The table below lists the mean nearest-neighbour distance and density of 9 crystals of space group P3m1, as calculated with SevenNet-0 in SevenNet 0.13.0. The column for mean atomic mass requires no calculation, since it is determined by the formula.

```
crystal    mean atomic mass (u)  mean nearest-neighbour distance (Å)  density (g/cm³)
GaAlSb2                    85.1                                 2.69            4.675
Si3Ge4Sn                   61.7                                 2.46            4.344
Si2GeSnC2                  45.3                                 2.03            4.825
Co2Ir                     103.4                                 2.51           13.923
Hg2AsI                    150.8                                 2.84            8.177
MgCdTe2                    98.0                                 2.83            4.595
LaY3O6                     50.2                                 2.33            5.718
Co3Ru3WMo                  95.0                                 2.57           11.849
Si3C                       24.1                                 2.01            2.795
```

The mean nearest-neighbour distance ranges from 2.01 Å for Si3C to 2.84 Å for Hg2AsI. On the whole, mean nearest-neighbour distance and mean atomic mass move in the same direction across the table, although individual crystals depart from this. The comparison of GaAlSb2 with Co2Ir runs against this tendency. Although the mean nearest-neighbour distance of GaAlSb2 is larger, at 2.69 Å compared with 2.51 Å, its mean atomic mass of 85.1 u is lower than the 103.4 u of Co2Ir. Although the mean nearest-neighbour distance of Hg2AsI (2.84 Å) is close to that of MgCdTe2 (2.83 Å), their mean atomic masses differ markedly, at 150.8 u and 98.0 u.